## C-axis lattice thermal conductivity at 300 K, formation energy and volume per atom of crystals of space group P3m1 that contain phosphorus

With PET-MAD-S 1.6 in UPET 0.3.1, the c-axis lattice thermal conductivity at 300 K, formation energy and volume per atom were calculated for 11 crystals of space group P3m1 that contain phosphorus. The table collects the results.

| crystal | c-axis lattice thermal conductivity at 300 K (W/(m K)) | formation energy (eV/atom) | volume per atom (Å³) |
|---|---|---|---|
| B3SbAsP | 87 | 0.0067 | 14.403 |
| Al2BSbP2 | 37 | -0.3562 | 19.852 |
| AlGa2P3 | 40 | -0.5939 | 20.331 |
| Al2GaP3 | 35 | -0.6658 | 20.426 |
| Al2InAsP2 | 14 | -0.5564 | 23.005 |
| Al2GaSbP2 | 18 | -0.4860 | 23.090 |
| Ga2InAs2P | 13 | -0.3986 | 23.760 |
| Ga3SbAsP | 17 | -0.3464 | 23.880 |
| Al3SbAsP | 21 | -0.4760 | 24.166 |
| AlInAsP | 30 | -0.4849 | 24.283 |
| AlIn2SbP2 | 22 | -0.3387 | 26.588 |

No clear connection between volume per atom and formation energy can be seen in these data. In the series B3SbAsP 0.0067 eV/atom, Al3SbAsP -0.4760 eV/atom, Ga3SbAsP -0.3464 eV/atom, only one element changes, moving down its group, and the formation energy goes up at some steps and down at others.